**The density of states near the Fermi level, maximum zone-centre phonon frequency without LO shift, volume per atom and lattice parameter b of crystals of space group Fddd that contain silicon**

For each of 8 crystals of space group Fddd that contain silicon, the table gives the density of states near the Fermi level, maximum zone-centre phonon frequency without LO shift, volume per atom and lattice parameter b, computed with PBEsol using the unnamed code.

\begin{tabular}{lrrrr}
\hline
crystal & DOS within 0.2 eV of the Fermi level (states/eV per atom) & max. phonon at Γ, no LO shift (cm⁻¹) & volume per atom (Å³) & b (Å) \\
\hline
WSi2 & 0.311 & 406.0 & 13.33 & 7.881 \\
VSi2 & 0.491 & 480.0 & 12.45 & 7.929 \\
Si2Ge & 0.444 & 255.7 & 15.97 & 7.950 \\
TiSi2 & 0.363 & 440.8 & 13.79 & 8.182 \\
NbSi2 & 0.330 & 412.6 & 14.43 & 8.384 \\
TaSi2 & 0.303 & 421.6 & 14.37 & 8.396 \\
HfSi2 & 0.299 & 381.3 & 15.72 & 8.529 \\
ZrSi2 & 0.329 & 378.1 & 16.20 & 8.604 \\
\hline
\end{tabular}

No crystal in the table has a lattice parameter b above that of ZrSi2, which comes to 8.604 Å, and none falls below that of WSi2, at 7.881 Å. A larger lattice parameter b tends to go with a larger volume per atom in this table. One pair that breaks the pattern is TaSi2 and Si2Ge. Although TaSi2 has a larger lattice parameter b (8.396 Å, compared with 7.950 Å for Si2Ge), its volume per atom is smaller (14.37 Å³, compared with 15.97 Å³).